# Computed formation energy, lattice parameter a, band gap and density of crystals of space group P3m1 that contain sulfur

This table covers 10 crystals of space group P3m1 that contain sulfur. The columns give formation energy, lattice parameter a, band gap and density, calculated with PBE+D4 using VASP.

```
crystal	formation energy (eV/atom)	a (Å)	band gap (eV)	density (g/cm³)
CuHgTeS	-0.0838	4.031	0.00	7.06
CdHgTeS	-0.2615	4.393	0.00	6.50
ZnHgTeS	-0.3386	4.242	0.00	6.54
CdHgS2	-0.4396	4.171	0.25	6.12
ZnHgS2	-0.5067	3.960	0.45	6.08
Ga3InSe2S2	-0.5828	3.742	0.94	4.73
Ga3InS4	-0.6669	3.646	1.28	4.20
AlBiS3	-0.7332	3.831	1.53	4.67
Al2SeS	-0.7813	3.636	1.20	2.99
MgHgS2	-0.8627	4.097	0.84	4.97
```

As a tendency, a higher density goes with a smaller band gap. The tendency does not hold for AlBiS3 and Al2SeS. AlBiS3 has a higher density (4.67 g/cm³ vs. 2.99 g/cm³). Its band gap is nonetheless larger (1.53 eV vs. 1.20 eV). The 6 crystals that contain mercury have a mean band gap of 0.26 eV. The others average 1.24 eV.